## Lattice parameter a, minimum direct gap and density of crystals of space group I-4 that contain oxygen

The table below lists the lattice parameter a, minimum direct gap and density of 7 crystals of space group I-4 that contain oxygen, all calculated with LAK in VASP.

\begin{tabular}{lrrr}
\hline
crystal & a (Å) & minimum direct gap (eV) & density (g/cm³) \\
\hline
WPb2TeO8 & 5.560 & 3.3 & 7.52 \\
BeTeO4 & 4.910 & 3.8 & 3.73 \\
Ca2WTeO8 & 5.290 & 3.8 & 5.38 \\
Sr2WTeO8 & 5.485 & 3.9 & 5.65 \\
Ba2WTeO8 & 5.711 & 3.9 & 5.73 \\
LiLaMo2O8 & 5.342 & 4.0 & 4.71 \\
BeSO4 & 4.464 & 8.0 & 2.53 \\
\hline
\end{tabular}

Crystals with a larger lattice parameter a mostly have a higher density as well. Compare Ba2WTeO8 with WPb2TeO8. The lattice parameter a is larger for Ba2WTeO8, 5.711 Å against 5.560 Å, and still the density of Ba2WTeO8 is lower: 5.73 g/cm³ against 7.52 g/cm³.